Calculated ionisation energy, electron affinity and minimum direct gap of films that contain strontium

The ionisation energy, electron affinity and minimum direct gap listed here for 13 films that contain strontium are calculated values (PBEsol, CP2K). The calculations use structures relaxed previously with r2SCAN.

```
crystal           crystal structure    film  ionisation energy (eV)  electron affinity (eV)  minimum direct gap (eV)
SrF2(111)                  fluorite   9.9 Å                     7.8                     1.3                     6.59
SrZrO3(001)                    Pnma  11.5 Å                     5.8                     2.0                     3.76
Sr2TaGaO6(100)                 I4/m   5.5 Å                     4.9                     1.5                     3.53
RbSrCO3F(11-20)               P-6m2   5.3 Å                     5.1                     1.5                     3.53
Sr2ZrTiO6(100)                 I4/m  11.2 Å                     6.3                     3.3                     2.95
Sr2MgWO6(100)                  I4/m   5.5 Å                     4.9                     2.2                     2.80
Sr2HfSiO6(110)                Fm-3m  10.9 Å                     5.3                     3.9                     1.42
BaSrO2(11-20)                 P-6m2   3.6 Å                     2.0                     0.8                     1.36
Sr3P4(010)                     Fdd2   4.3 Å                     3.3                     2.0                     1.32
BaSrCa2Sb2O(100)               I4mm   9.6 Å                     2.5                     2.0                     0.50
Sr2PdO3(001)                   Immm  12.7 Å                     2.8                     2.6                     0.40
SrCaSb(100)                  I4/mmm   4.8 Å                     2.4                     2.1                     0.35
Sr3CrN3(0001)                P6_3/m  10.4 Å                     2.4                     2.1                     0.35
```

A higher ionisation energy generally goes with a larger minimum direct gap here, though not in every case. The tendency fails for Sr2PdO3(001) compared with BaSrO2(11-20). Its ionisation energy is higher (2.8 eV against 2.0 eV), but its minimum direct gap is smaller (0.40 eV against 1.36 eV).